### Crystals of the NiAs type: mean nearest-neighbour distance and lattice parameter c

This page gathers mean nearest-neighbour distance and lattice parameter c for 10 crystals of the NiAs type. None of these numbers are measured. They come from PBE calculations run in CP2K.

```
crystal,mean nearest-neighbour distance (Å),c (Å)
BN,1.7624,4.03
TiN,2.1517,5.18
MoC,2.2059,5.71
CoSi,2.3190,5.02
MnAs,2.5645,5.53
CdRh,2.6421,4.91
PtSn,2.7788,5.52
MnSb,2.7882,5.68
AgPt,2.8069,9.63
MnBi,2.9097,5.92
```

The largest lattice parameter c in the table belongs to AgPt (9.63 Å). The smallest lattice parameter c belongs to BN (4.03 Å). Crystals with a larger lattice parameter c tend to have a larger mean nearest-neighbour distance as well, though not in every case. Not every pair follows this. For MoC the lattice parameter c is 5.71 Å and the mean nearest-neighbour distance is 2.2059 Å. For CdRh they are 4.91 Å and 2.6421 Å. So the larger lattice parameter c here comes with the smaller mean nearest-neighbour distance. The lattice parameter c of MoC (5.71 Å) is very close to that of MnSb (5.68 Å). Their mean nearest-neighbour distance, 2.2059 Å and 2.7882 Å, is clearly different. Here is a clean group trend in lattice parameter c, increasing at every step: MnAs 5.53 Å, MnSb 5.68 Å, MnBi 5.92 Å.